For 8 films with (101) faces, the minimum direct gap, ionisation energy and electron affinity were calculated with LAK, using VASP 6.6.1. The results are gathered in the table below. These calculations start from structures that had been relaxed with PBEsol, not with the method used for the values themselves.

| crystal | crystal structure | film | minimum direct gap (eV) | ionisation energy (eV) | electron affinity (eV) |
|---|---|---|---|---|---|
| TiO2(101) | I4_1/amd | 14.0 Å | 3.4 | 7.8 | 4.912 |
| GeO2(101) | – | 7 Å, O at the surface | 3.1 | 7.8 | 4.702 |
| Ge3S2O4(101) | – | 7 Å, S at the surface | 1.6 | 6.6 | 4.994 |
| Ti2SeO3(101) | – | 10 Å, Se at the surface | 1.3 | 6.7 | 5.473 |
| Ge3Se2O4(101) | – | 7 Å, Se at the surface | 1.3 | 5.5 | 4.381 |
| GaTlTe2(101) | I4/mcm | 10.5 Å | 1.3 | 4.8 | 3.949 |
| PtS(101) | P4_2/mmc | 12.1 Å | 1.0 | 5.5 | 4.699 |
| NaMgAs(101) | P4/nmm | 11.2 Å | 0.9 | 5.0 | 4.171 |

The minimum direct gap ranges from 0.9 eV for NaMgAs(101) to 3.4 eV for TiO2(101). Crystals with a higher ionisation energy tend to have a larger minimum direct gap as well. The tendency is not without exceptions. Compare PtS(101) with GaTlTe2(101): the ionisation energy of PtS(101), 5.5 eV, is higher than the 4.8 eV of GaTlTe2(101), and yet the minimum direct gap of PtS(101), 1.0 eV, is smaller than that of GaTlTe2(101), 1.3 eV.